Crystals that contain oxygen: calculated band gaps

For 18 crystals that contain oxygen, the band gaps were calculated with revPBE+D3(BJ), using Quantum ESPRESSO 7.5. The results are given in the table below. All calculations use crystal structures that had previously been relaxed with PBEsol. The mean atomic mass is not a result of the calculations, but follows directly from the formula.

```
crystal               mean atomic mass (u)  band gap (eV)
Si3SnO8 (Cmmm)                       27.58           3.49
Zn3AlInO6 (R3m)                      39.45           0.46
AlPO4 (P2_1)                         20.33           5.75
CuO (P4_2/mmc)                       39.77           0.00
Ba2HgO3 (C2/c)                       87.21           1.39
InCuO2 (P4mm)                        52.59           0.00
MgZnO2 (Ima2)                        30.42           2.04
SiO2 (rutile)                        20.03           5.50
Zn2Al3GaO8 (Cm)                      29.24           2.49
Ga3InO6 (R3)                         42.00           2.31
SiGeO4 (P2_1/c)                      27.45           3.02
Li3InO2 (Cmme)                       27.94           0.00
Na2Li2TeO (R-3m)                     33.91           0.73
NaAgO (half-Heusler)                 48.95           0.00
Ba2ZnO3 (C2/c)                       64.67           3.11
SiGeO4 (P2_1)                        27.45           4.38
Ge2N2O (Cmc2_1)                      37.85           2.97
SiO2 (P4_12_12)                      20.03           5.88
```

In most cases, the crystals with a larger band gap are those with a lower mean atomic mass. One exception concerns Ba2ZnO3 and Li3InO2. The band gap is larger for Ba2ZnO3 (3.11 eV) than for Li3InO2 (0.00 eV), while the mean atomic mass of Ba2ZnO3, at 64.67 u, is higher than that of Li3InO2, at 27.94 u. The mean band gap is 4.45 eV for the 5 crystals that contain silicon and 1.63 eV for the others.

It should be noted that revPBE+D3(BJ) tends to give band gaps smaller than those measured.